**Calculated density and formation energy of crystals of four elements**

Using VASP 6.6.1 at the PBEsol level, we have calculated the density and formation energy of 11 crystals of four elements. The results are collected in the table below. The column for mean atomic mass is taken from the formula and is not a result of the calculations.

| crystal | structure | density (g/cm³) | mean atomic mass (u) | formation energy (eV/atom) |
|---|---|---|---|---|
| LiCdPS4 | I-4 | 2.881 | 39.8 | -0.6333 |
| TiAl8NiCu2 | P422 | 4.120 | 37.5 | -0.1730 |
| TiSeSN2 | I-4m2 | 4.405 | 37.4 | -0.0695 |
| Ga3In3SbP5 | P31m | 4.801 | 69.2 | -0.2342 |
| LaMgScO4 | I4mm | 5.332 | 38.9 | -3.0711 |
| LiLu4AlS8 | F-43m | 5.350 | 70.7 | -1.8301 |
| Al2GaInSe6 | R3 | 5.421 | 71.2 | -0.6129 |
| AlGa3In4N8 | P3m1 | 6.311 | 50.5 | -0.3508 |
| CoAgSiGe | Pmc2_1 | 7.657 | 66.9 | -0.1395 |
| CoAuSi2As2 | R3m | 7.732 | 77.0 | -0.0205 |
| Ta2W3CN4 | Cm | 15.751 | 98.1 | -0.7472 |

Across the table, the density spans from 2.881 g/cm³ in LiCdPS4 up to 15.751 g/cm³ in Ta2W3CN4. On the whole, the data show a positive tendency, with a higher density mostly found alongside a higher mean atomic mass.

Comparing LiCdPS4 with TiSeSN2 illustrates a departure from the trend. With a mean atomic mass of 39.8 u against 37.4 u, LiCdPS4 might be expected to follow the pattern, yet its density of 2.881 g/cm³ is lower than the 4.405 g/cm³ found for TiSeSN2. Despite having heavier atoms, LiCdPS4 is less dense than TiSeSN2. This is explained by the volume per atom, which is 22.94 Å³ for LiCdPS4 and 14.09 Å³ for TiSeSN2. Another deviation concerns Ga3In3SbP5 and AlGa3In4N8. Although the mean atomic mass of Ga3In3SbP5 is higher (69.2 u versus 50.5 u), its density is lower (4.801 g/cm³ versus 6.311 g/cm³). The lower density of Ga3In3SbP5 relative to AlGa3In4N8, despite its heavier atoms, arises entirely from its larger volume per atom (23.93 Å³ against 13.28 Å³).